Density and elastic constant C33 of crystals of four elements

For 9 crystals of four elements, the table gives the density and elastic constant C33. These are calculated values, obtained with SevenNet-0 in SevenNet.

```
crystal,density (g/cm³),C33 (GPa)
Ta4NbVN6 (P-6),11.586,513.81
NiCu4Ag2Pt (P4/mmm),10.977,195.57
KLaSn2O6 (P4/mmm),6.132,256.48
La6MgInC2 (P4/mmm),5.684,91.13
Sr2CoNiO5 (P4/mmm),5.386,201.40
In4SbAsP2 (P-42m),5.038,61.77
Ca2VMnO6 (P4/mmm),4.127,180.90
Mg4Zn3NiO8 (P3m1),4.072,155.44
CaLi4CdGe2 (R-3m),3.780,45.52
```

As a rule of thumb, a higher density goes with a higher elastic constant C33 in this table, with some exceptions. La6MgInC2 and Ca2VMnO6 go against the tendency. Although the density of La6MgInC2 is higher (5.684 g/cm³ versus 4.127 g/cm³), its elastic constant C33 is lower than that of Ca2VMnO6 (91.13 GPa versus 180.90 GPa). A further exception is found for In4SbAsP2 and Mg4Zn3NiO8. The density of In4SbAsP2 is higher (5.038 g/cm³ against 4.072 g/cm³), but its elastic constant C33 of 61.77 GPa is lower than the 155.44 GPa of Mg4Zn3NiO8. The elastic constant C33 ranges from 45.52 GPa for CaLi4CdGe2 up to 513.81 GPa for Ta4NbVN6.